Films that contain nitrogen: calculated work function and density of states near the Fermi level

For 6 films that contain nitrogen we calculated the work function and density of states near the Fermi level with PBEsol, using SIESTA 5.4.2. The results are collected in the table below. Before these calculations, all structures had been relaxed with LDA.

```
crystal        crystal structure   film  work function (eV)  DOS within 0.2 eV of the Fermi level (states/eV per atom)
WMoN2(100)                  Pnnm  7.3 Å                 4.5                                                      0.414
NbN(11-20)               WC type  8.8 Å                 3.8                                                      0.527
HfWN2(11-20)               P-6m2  4.4 Å                 3.7                                                      0.756
Ti2CN(11-20)                R-3m  6.0 Å                 3.4                                                      0.539
HfTiN2(110)               P4/mmm  8.7 Å                 2.2                                                      0.426
NbAlN2(11-20)              P-3m1  7.2 Å                 3.6                                                      0.333
```

The highest density of states near the Fermi level in the table belongs to HfWN2(11-20), and the lowest density of states near the Fermi level belongs to NbAlN2(11-20). No clear trend links density of states near the Fermi level to work function in this set of crystals.